Crystals that contain cadmium, calculated minimum direct gap and formation energy

The table lists minimum direct gap and formation energy for 11 crystals that contain cadmium, calculated with PBE in GPAW. Mean atomic masses follow from the chemical formulas and are not results of the calculations.

\begin{tabular}{lrrrr}
\hline
crystal & structure & minimum direct gap (eV) & formation energy (eV/atom) & mean atomic mass (u) \\
\hline
Zn2Cd3HgTe6 & P3m1 & 0.3 & -0.397 & 120 \\
CdHgTeS & P2 & 0.4 & -0.276 & 118 \\
ZnCd3Se4 & P3m1 & 0.6 & -0.630 & 90 \\
Zn6Cd2Te2SeS5 & Cmm2 & 0.8 & -0.644 & 69 \\
Zn2CdSeS2 & P3m1 & 0.5 & -0.695 & 64 \\
HfTiCd2O6 & R3 & 2.4 & -2.302 & 55 \\
Mg3Cd3SeS5 & P3m1 & 1.6 & -1.017 & 54 \\
Ba3V2CdO9 & P-3m1 & 1.4 & -2.401 & 51 \\
Cd2SnF6 & I4/mmm & 2.8 & -2.165 & 51 \\
Mg2CdSnO4 & P4mm & 0.9 & -1.592 & 43 \\
Mg3CdS4 & P3m1 & 2.2 & -1.241 & 39 \\
\hline
\end{tabular}

Crystals with a higher formation energy mostly have a smaller minimum direct gap. One exception is Mg3Cd3SeS5 compared with Mg2CdSnO4: its formation energy is higher (-1.017 eV/atom against -1.592 eV/atom), but its minimum direct gap is larger (1.6 eV against 0.9 eV).

The minimum direct gap ranges from 0.3 eV for Zn2Cd3HgTe6 to 2.8 eV for Cd2SnF6. The 4 crystals that contain zinc have a mean minimum direct gap of 0.6 eV, the others one of 1.7 eV. Calculations of this kind do not show whether all of these crystals can be made, and some exist only on paper.